The table lists the density and mean nearest-neighbour distance of 12 crystals that contain tin, which we calculate with PBEsol in the unnamed plane-wave code. The formula alone fixes the mean atomic mass, so the calculations do not affect it.

```
crystal              density (g/cm³)  mean nearest-neighbour distance (Å)  mean atomic mass (u)
Cr3Sn (P6_3/mmc)                 8.3                               2.4496                    69
Si4Sn (C2)                       3.4                               2.3991                    46
ScNbSn2O6 (P4/mmm)               6.0                               2.1261                    47
HfSnO4 (P2_1/c)                  8.1                               2.0669                    60
Si9GeSn2 (Cm)                    3.5                               2.3924                    47
Sr2TiSnO6 (P4/mmm)               5.8                               2.1271                    44
CuSn3 (P4/mmm)                   7.9                               2.9424                   105
In3CuAu2Sn6 (Cm)                 8.5                               2.7846                   126
Ti3Sn (Fm-3m)                    6.3                               2.8219                    66
SnPb2SeS2 (I4mm)                 7.2                               2.8903                   113
Sr2SnO4 (I4/mmm)                 5.8                               2.1361                    51
CaSn3Se2S2 (P4/mmm)              5.2                               2.9165                    77
```

Where the density is higher, the mean atomic mass is usually higher too. Cr3Sn and SnPb2SeS2 run against this tendency: Cr3Sn has the higher density of the two (8.3 g/cm³ against 7.2 g/cm³), yet its mean atomic mass, 69 u, is lower than that of SnPb2SeS2, 113 u.

SnPb2SeS2 is the less dense of the two although its atoms are heavier. The reason is that they take up more room, with a volume per atom of 25.97 Å³ against 13.79 Å³ for Cr3Sn. Of all entries, In3CuAu2Sn6 has the highest density, at 8.5 g/cm³, and Si4Sn has the lowest, at 3.4 g/cm³.